We calculated the elastic constant C33, density and elastic constant C11 of 6 crystals of space group R3m that contain carbon. The method was PET-OMat-S+D3(BJ), and the program was UPET 0.3.1.

```
crystal	C33 (GPa)	density (g/cm³)	C11 (GPa)
K4PbSeC	15.96	2.932	19
K4PbCS	17.68	2.770	21
HfSiC2	362.43	7.336	284
TiSiC2	366.72	3.565	328
TiSi8SnC10	477.47	3.836	411
Si7SnC8	516.59	3.909	434
```

Ranked by elastic constant C33, the crystals stand in precisely the order they take when ranked by elastic constant C11. Of all crystals listed, Si7SnC8 has the highest elastic constant C33 (516.59 GPa). K4PbSeC has the lowest elastic constant C33 (15.96 GPa).

The calculations do not establish that each crystal can be made. Some of the crystals exist only on paper.